The 7 crystals that contain tellurium in the table below are compared by their minimum direct gaps, which were computed with GPAW at the PBE level. All calculations were done on structures that had previously been relaxed with rev-vdW-DF2. The mean atomic mass is included for comparison, and it is obtained from the chemical formula rather than from the calculations.

```
crystal           minimum direct gap (eV)  mean atomic mass (u)
WTeSe (P6_3mc)                        1.3                   130
WMoTe4 (Pmma)                         0.8                   132
WMoTe2SeS (P3m1)                      0.7                   108
MoTeS (Pm)                            0.6                    85
CdPTe3 (R-3)                          0.6                   105
GeSnTeSe (Pm)                         0.6                    99
GaTe (P-6m2)                          0.4                    99
```

Of all the crystals in the table, WTeSe has the largest minimum direct gap at 1.3 eV, while GaTe has the smallest minimum direct gap at 0.4 eV. There is a tendency in the table for a larger minimum direct gap to go together with a higher mean atomic mass, even if not every crystal fits it. When MoTeS and GaTe are compared, the tendency is reversed: MoTeS has the larger minimum direct gap, 0.6 eV against 0.4 eV, yet its mean atomic mass is lower, 85 u against 99 u. A mean minimum direct gap of 0.9 eV is found for the 3 crystals that contain tungsten, against 0.6 eV for all the others.